For 10 crystals of space group Pm, the table lists formation energy, volume per atom and density. These are calculated values, obtained with r2SCAN+D3(BJ) in VASP. I worked out the mean atomic mass from each formula, so it isn't a product of the calculations.

| crystal | mean atomic mass (u) | formation energy (eV/atom) | volume per atom (Å³) | density (g/cm³) |
|---|---|---|---|---|
| ReW3Te6Se2 | 138 | -0.174 | 24.98 | 9.2 |
| Hg4SeS3 | 122 | -0.230 | 25.45 | 8.0 |
| W4As4IBr3 | 117 | 0.028 | 21.96 | 8.8 |
| LuTaSe2S2 | 96 | -1.459 | 23.59 | 6.8 |
| YTaSe5S | 87 | -1.028 | 23.25 | 6.2 |
| TaSnSeS3 | 79 | -0.805 | 22.95 | 5.7 |
| TiMoTeSe2S | 77 | -0.874 | 21.79 | 5.9 |
| Ti4Te3SeS4 | 65 | -1.127 | 23.37 | 4.6 |
| CuSn5O6 | 63 | -1.264 | 17.01 | 6.1 |
| TaNb2VO10 | 41 | -2.806 | 11.87 | 5.8 |

W4As4IBr3 has the highest formation energy in the table, at 0.028 eV/atom, and TaNb2VO10 the lowest, at -2.806 eV/atom. The table suggests that the formation energy tends to be higher in crystals whose mean atomic mass is higher, at least as a rule. LuTaSe2S2 goes against this: its mean atomic mass is higher than that of TiMoTeSe2S (96 u against 77 u), yet its formation energy is lower (-1.459 eV/atom against -0.874 eV/atom). Averaged over the 4 crystals that contain tantalum, the formation energy is -1.524 eV/atom. For the others it is -0.607 eV/atom.